Each of the 12 films with (110) faces in this table has its ionisation energy, band gap and surface energy from an r2SCAN calculation run in GPAW 26.7.0.

| crystal | crystal structure | film | ionisation energy (eV) | band gap (eV) | surface energy (J/m²) |
|---|---|---|---|---|---|
| AlPO4(110) | C222_1 | 10.2 Å | 8.493 | 5.96 | 1.088 |
| SrSe(110) | rock salt | 11.0 Å | 4.189 | 2.14 | 0.826 |
| SrC2(110) | I4/mmm | 8.7 Å | 4.793 | 2.13 | 0.414 |
| Al2InN3(110) | Cmc2_1 | 14.7 Å | 5.535 | 2.10 | 2.055 |
| Cs2PtBr6(110) | Fm-3m | 3.8 Å | 6.524 | 2.09 | 0.137 |
| ZnTe(110) | zinc blende | 17.5 Å | 5.409 | 2.08 | 0.324 |
| CdS(110) | zinc blende | 8.2 Å | 6.258 | 2.05 | 0.456 |
| SrMgSe2(110) | P4/mmm | 11.8 Å | 4.723 | 1.79 | 0.235 |
| CaC2(110) | I4/mmm | 13.5 Å | 5.157 | 1.78 | 0.456 |
| ZrSnS4(110) | Imma | 7.7 Å | 6.426 | 1.17 | 0.426 |
| BAs(110) | zinc blende | 8.4 Å | 5.412 | 0.71 | 1.607 |
| PbSe(110) | rock salt | 11.0 Å | 4.548 | 0.27 | 0.490 |

Cs2PtBr6(110) has the lowest surface energy in the set, 0.137 J/m², while that of Al2InN3(110) is the highest, at 2.055 J/m². As far as this table goes, band gap and surface energy appear unrelated. With band gaps of 2.13 eV and 2.10 eV, SrC2(110) and Al2InN3(110) are almost level in band gap, but not in surface energy, where they reach 0.414 J/m² and 2.055 J/m².